## Density of states near the Fermi level and maximum atomic spin moment of iron-doped crystals

Calculations with LDA, run in SIESTA, supply the density of states near the Fermi level and maximum atomic spin moment of the 6 iron-doped crystals in the table. The structures we use had previously been relaxed with a different method, PBEsol.

| crystal | crystal structure | defect | DOS within 0.4 eV of the Fermi level (states/eV per atom) | max. spin moment of an atom (μB) |
|---|---|---|---|---|
| Mg2VO4 | spinel | Fe-doped, cell of 28 atoms | 0.34 | 3.9 |
| Cu3Sn | P6_3/mmc | Fe-doped, cell of 24 atoms | 0.36 | 2.3 |
| CuAu3 | P4/mmm | Fe-doped, cell of 32 atoms | 0.37 | 3.0 |
| Al4Co2NiIr | P4/mmm | Fe-doped, cell of 32 atoms | 0.46 | 0.0 |
| IrO2 | P4_2/mnm | Fe-doped, cell of 24 atoms | 0.50 | 0.9 |
| CoNiO2 | R-3m | Fe-doped, cell of 28 atoms | 0.76 | 1.3 |

At the top of the range in density of states near the Fermi level stands Fe-doped CoNiO2 with 0.76 states/eV per atom. At the bottom stands Fe-doped Mg2VO4 with 0.34 states/eV per atom. As a rule, the crystals with the larger maximum atomic spin moment show the lower density of states near the Fermi level. Compare Fe-doped CoNiO2 with Fe-doped Al4Co2NiIr: the maximum atomic spin moment of Fe-doped CoNiO2, 1.3 μB, exceeds that of Fe-doped Al4Co2NiIr, 0.0 μB, yet the density of states near the Fermi level of Fe-doped CoNiO2, 0.76 states/eV per atom, is higher than the 0.46 states/eV per atom of Fe-doped Al4Co2NiIr. Of the crystals in the table, 3 contain oxygen. Their mean density of states near the Fermi level is 0.53 states/eV per atom, against 0.40 states/eV per atom for the remainder.